This table covers 7 crystals of four elements. It gives their Debye temperature and minimum optical phonon frequency, calculated with SevenNet-l3i5. The program was SevenNet.

```
crystal,elastic Debye temperature (K),min. optical phonon at Γ (cm⁻¹)
ZnCdHgTe3 (Imm2),155,27
AlGa3In2Sb6 (P3m1),180,21
BaSrHgP2 (Cmc2_1),201,44
Ba2TiPbO6 (Fm-3m),446,56
TiCoRuSi6 (Imm2),471,128
Sr2HfSnO6 (P4/m),500,51
ZrHfTi2N4 (C2/m),588,121
```

TiCoRuSi6 has the highest minimum optical phonon frequency in the table, 128 cm⁻¹. AlGa3In2Sb6 has the lowest minimum optical phonon frequency, 21 cm⁻¹. As a rule, the Debye temperature is higher where the minimum optical phonon frequency is higher. The rule is not strict. Not every pair fits. For ZnCdHgTe3 the minimum optical phonon frequency is 27 cm⁻¹ and the Debye temperature is 155 K. For AlGa3In2Sb6 they are 21 cm⁻¹ and 180 K. The Debye temperature of ZnCdHgTe3 is lower, although its minimum optical phonon frequency is higher. The mean minimum optical phonon frequency is 102 cm⁻¹ for the 3 crystals that contain titanium, and 36 cm⁻¹ for the rest.